## Crystals of space group P-3m1 that contain nitrogen: calculated lattice parameter a and density

This table lists 16 crystals of space group P-3m1 that contain nitrogen together with their lattice parameter a and density, each computed with r2SCAN as implemented in GPAW 26.7.0.

```
crystal,a (Å),density (g/cm³)
HfWN2,2.928,14.892
ZrW2N3,3.100,12.968
Hf6C5N,3.277,12.757
HfMoN2,2.961,11.473
Hf2SN2,3.581,9.721
HfTiNbN3,3.117,9.386
Ti4W2CN,2.928,9.108
ZrMoN2,2.967,8.070
Hf2Ti4CN,3.051,7.902
TiMoN2,2.861,7.268
Zr3CN2,3.275,7.013
Ti4Mo2CN,2.935,6.378
SrZn2N2,3.524,6.105
B2PN,2.634,3.561
ScAlBN3,3.505,3.363
CaMg2N2,3.534,2.953
```

For the crystals listed, knowledge of the density gives little indication of the lattice parameter a. No steady trend in the lattice parameter a is found for TiMoN2 2.861 Å, ZrMoN2 2.967 Å, HfMoN2 2.961 Å, whose members differ by one element from the same group.